# Data brief: defect formation energy and maximum shift of a host atom of silver interstitials

Using MACE, MACE-MPA-0 calculations were carried out for 6 silver interstitials. The table holds their calculated defect formation energy and maximum shift of a host atom.

```
crystal    crystal structure                             defect  defect formation energy (eV)  max. shift of a host atom (Å)
SiC                   P6_3mc  Ag interstitial, cell of 73 atoms                         8.919                          0.187
Al5Ag2                  R-3m  Ag interstitial, cell of 29 atoms                         2.635                          0.570
KAgMo2C2               P-6m2  Ag interstitial, cell of 25 atoms                         1.986                          0.920
Mg2In3Ag3              P-6m2  Ag interstitial, cell of 25 atoms                         0.982                          1.638
Ag3IBr2                P-3m1  Ag interstitial, cell of 25 atoms                         0.879                          0.352
Ag5PS4Cl2               Amm2  Ag interstitial, cell of 37 atoms                         0.457                          0.255
```

The Ag interstitial in SiC had the highest defect formation energy, at 8.919 eV, and the Ag interstitial in Ag5PS4Cl2 the lowest, at 0.457 eV. The defect formation energy and the maximum shift of a host atom showed no evident connection across these crystals.

All defects were treated as neutral. Defect energies were computed for atoms exchanged with the pure elements.